Crystals of space group I-42d that contain carbon: mean nearest-neighbour distance, elastic constant C33, shear modulus and maximum zone-centre phonon frequency without LO shift

Below are mean nearest-neighbour distance, elastic constant C33, shear modulus and maximum zone-centre phonon frequency without LO shift of 7 crystals of space group I-42d that contain carbon. The values come from PBEsol calculations run in VASP 6.6.1.

```
crystal  mean nearest-neighbour distance (Å)  C33 (GPa)  shear modulus (GPa)  max. phonon at Γ, no LO shift (cm⁻¹)
CO2                                     1.40     302.60                  125                                  1089
CdCN2                                   1.47     151.22                   12                                  2086
B2CS                                    1.72     477.92                  218                                  1021
B2SeC                                   1.77     406.99                  183                                   980
B2TeC                                   1.84     313.12                  143                                   872
Al2CS                                   2.06     169.55                   67                                   762
Al2TeC                                  2.17     121.79                   52                                   722
```

Of all entries, B2CS shows the highest shear modulus (218 GPa) and CdCN2 the lowest (12 GPa). As a rule, the shear modulus is higher in crystals whose elastic constant C33 is higher. Compare CdCN2 and Al2TeC: elastic constant C33 is 151.22 GPa and 121.79 GPa, shear modulus is 12 GPa and 52 GPa. So CdCN2 has the higher elastic constant C33 but the lower shear modulus. For the 3 crystals that contain boron, the mean shear modulus comes to 181 GPa. The other crystals give 64 GPa.